**Computed degree of spin polarisation near the Fermi level and net spin moment per atom for a set of crystals that contain ruthenium**

For 9 crystals that contain ruthenium, the degree of spin polarisation near the Fermi level and net spin moment per atom were calculated with rSCAN in VASP 6.6.1. The results follow. Prior to the calculations, each structure was relaxed using PBE. The mean atomic mass follows directly from each formula and is not a calculated quantity.

```
crystal           structure  degree of spin polarisation (%)  net moment per atom (μB)  mean atomic mass (u)
CoRhRu2               P-6m2                              2.2                     0.370                 91.00
SrCaRu2O6            P4/mmm                             65.3                     0.421                 42.58
CaRuO3     cubic perovskite                             67.0                     0.414                 37.83
NbRuO4                 Cmmm                             68.6                     0.205                 43.00
SrRuO3               I4/mcm                             79.0                     0.409                 47.34
SrRuO3                 Imma                             98.6                     0.400                 47.34
La2AlRuO6               R-3                             99.8                     0.100                 50.19
Sr2NbRuO6              I4/m                             99.9                     0.100                 46.52
AlRuBi2O6                R3                             99.9                     0.100                 64.20
```

With almost equal degrees of spin polarisation near the Fermi level, 98.6 % for SrRuO3 (Imma) and 99.9 % for Sr2NbRuO6, the two crystals still differ markedly in net spin moment per atom: 0.400 μB against 0.100 μB. Where the degree of spin polarisation near the Fermi level is higher, the net spin moment per atom is mostly smaller. CaRuO3 and CoRhRu2 depart from this. CaRuO3 has the higher degree of spin polarisation near the Fermi level (67.0 % against 2.2 %), yet its net spin moment per atom is larger (0.414 μB against 0.370 μB).